## Computed mean nearest-neighbour distance, maximum zone-centre phonon frequency without LO shift and minimum direct gap for a set of crystals of space group I-42m that contain selenium

We report the mean nearest-neighbour distance, maximum zone-centre phonon frequency without LO shift and minimum direct gap of 8 crystals of space group I-42m that contain selenium, calculated at the HSE06 level with the unnamed code.

| crystal | mean nearest-neighbour distance (Å) | max. phonon at Γ, no LO shift (cm⁻¹) | minimum direct gap (eV) |
|---|---|---|---|
| MgCd2HgSe4 | 2.61 | 278.01 | 1.554 |
| AlGaIn2Se4 | 2.60 | 376.61 | 0.385 |
| AlCd2AgSe4 | 2.50 | 348.61 | 1.810 |
| AlCd2AuSe4 | 2.50 | 344.35 | 1.200 |
| LiAlCd2Se4 | 2.49 | 356.68 | 2.632 |
| Zn2GaAgSe4 | 2.46 | 250.46 | 1.782 |
| Mg2AlCuSe4 | 2.45 | 352.35 | 2.715 |
| ZnAl2Se4 | 2.42 | 412.49 | 3.065 |

A larger mean nearest-neighbour distance is, for the most part, accompanied by a smaller minimum direct gap. Comparing MgCd2HgSe4 with AlGaIn2Se4 illustrates a departure from the trend. With a mean nearest-neighbour distance of 2.61 Å against 2.60 Å, MgCd2HgSe4 might be expected to follow the pattern, yet its minimum direct gap of 1.554 eV is larger than the 0.385 eV found for AlGaIn2Se4. ZnAl2Se4 shows the largest minimum direct gap of the set (3.065 eV). At the other end lies AlGaIn2Se4, with 0.385 eV.